# Calculated maximum gap near the Fermi level and maximum atomic spin moment for point defects in crystals that contain yttrium

The maximum gap near the Fermi level and maximum atomic spin moment of 10 point defects in crystals that contain yttrium are tabulated below. I obtained them from calculations with PBEsol, carried out in the unnamed plane-wave code.

```json
[
  {"crystal": "YSiTe3", "crystal structure": "–", "defect": "Si-on-Te antisite, sheet, cell of 40 atoms", "max. gap near the Fermi level (eV)": 0.41, "max. spin moment of an atom (μB)": 0.494},
  {"crystal": "YSc3AlN5", "crystal structure": "Cm", "defect": "Sc vacancy (site 1 of 3), cell of 49 atoms", "max. gap near the Fermi level (eV)": 0.47, "max. spin moment of an atom (μB)": 0.188},
  {"crystal": "YAl2InN4", "crystal structure": "P-42m", "defect": "6.25% C", "max. gap near the Fermi level (eV)": 0.77, "max. spin moment of an atom (μB)": 0.444},
  {"crystal": "Y2TaNbO8", "crystal structure": "C2", "defect": "far pair of N dopants, cell of 24 atoms", "max. gap near the Fermi level (eV)": 2.37, "max. spin moment of an atom (μB)": 0.539},
  {"crystal": "YNbO4", "crystal structure": "P2/c", "defect": "Y vacancy, cell of 23 atoms", "max. gap near the Fermi level (eV)": 2.72, "max. spin moment of an atom (μB)": 0.458},
  {"crystal": "Cs2YAgBr6", "crystal structure": "Fm-3m", "defect": "Cs interstitial, cell of 31 atoms", "max. gap near the Fermi level (eV)": 2.85, "max. spin moment of an atom (μB)": 0.114},
  {"crystal": "YAlGaInO6", "crystal structure": "R3", "defect": "Zn-doped, cell of 40 atoms", "max. gap near the Fermi level (eV)": 2.91, "max. spin moment of an atom (μB)": 0.105},
  {"crystal": "Y2O3", "crystal structure": "C2/m", "defect": "Nb-doped, cell of 30 atoms", "max. gap near the Fermi level (eV)": 3.20, "max. spin moment of an atom (μB)": 0.926},
  {"crystal": "YScSiO5", "crystal structure": "C2", "defect": "Y interstitial, cell of 33 atoms", "max. gap near the Fermi level (eV)": 3.70, "max. spin moment of an atom (μB)": 0.253},
  {"crystal": "LaY3O6", "crystal structure": "P3m1", "defect": "Y vacancy (site 2 of 3), cell of 29 atoms", "max. gap near the Fermi level (eV)": 4.00, "max. spin moment of an atom (μB)": 0.356}
]
```

Knowing the maximum atomic spin moment of a crystal in this set tells me little about its maximum gap near the Fermi level. Of all entries, the Y vacancy in LaY3O6 shows the largest maximum gap near the Fermi level (4.00 eV), while the Si-on-Te antisite in YSiTe3 shows the smallest maximum gap near the Fermi level (0.41 eV).